### Maximum atomic spin moment and change in volume per atom of point defects in crystals that contain gallium

The table lists the maximum atomic spin moment and change in volume per atom of 14 point defects in crystals that contain gallium, all calculated with PBE in VASP.

<table>
<tr><th>crystal</th><th>crystal structure</th><th>defect</th><th>max. spin moment of an atom (μB)</th><th>change in volume (%)</th></tr>
<tr><td>GaAlN2</td><td>P-4m2</td><td>6.25% Si</td><td>0.2</td><td>5.3</td></tr>
<tr><td>InGaZnO4</td><td>R3m</td><td>P-doped, cell of 28 atoms</td><td>0.3</td><td>5.0</td></tr>
<tr><td>ScAl2Ga3N6</td><td>P31m</td><td>16.7% Pb</td><td>0.1</td><td>4.9</td></tr>
<tr><td>AlGaO3</td><td>R32</td><td>Ce-doped, cell of 40 atoms</td><td>0.9</td><td>4.8</td></tr>
<tr><td>ZnAlGaO4</td><td>R3m</td><td>25% N</td><td>0.5</td><td>3.2</td></tr>
<tr><td>ScGaO3</td><td>R3c</td><td>Cd-doped, cell of 40 atoms</td><td>0.1</td><td>3.2</td></tr>
<tr><td>GaInO3</td><td>Cm</td><td>16.7% N</td><td>0.4</td><td>2.4</td></tr>
<tr><td>MnGa4</td><td>Im-3m</td><td>Mo-doped, cell of 30 atoms</td><td>1.2</td><td>2.4</td></tr>
<tr><td>AlGaAg2O4</td><td>P-3m1</td><td>Zn-doped, cell of 32 atoms</td><td>0.1</td><td>1.5</td></tr>
<tr><td>V3Ga</td><td>Pm-3n</td><td>12.5% Hg</td><td>0.0</td><td>1.3</td></tr>
<tr><td>La2AlGaO6</td><td>R-3</td><td>Zn-doped, cell of 40 atoms</td><td>0.1</td><td>0.7</td></tr>
<tr><td>GaBO3</td><td>R-3c</td><td>4.17% N</td><td>0.6</td><td>0.6</td></tr>
<tr><td>Sc3AlGa2N6</td><td>P3m1</td><td>Zn-doped, cell of 36 atoms</td><td>0.2</td><td>0.2</td></tr>
<tr><td>MnGaCo2</td><td>Heusler</td><td>Zn-doped, cell of 32 atoms</td><td>2.7</td><td>−0.2</td></tr>
</table>

Of all entries, Zn-doped MnGaCo2 shows the largest maximum atomic spin moment (2.7 μB), while V3Ga with 12.5% Hg shows the smallest (0.0 μB). The change in volume per atom varies from crystal to crystal without any evident link to the maximum atomic spin moment.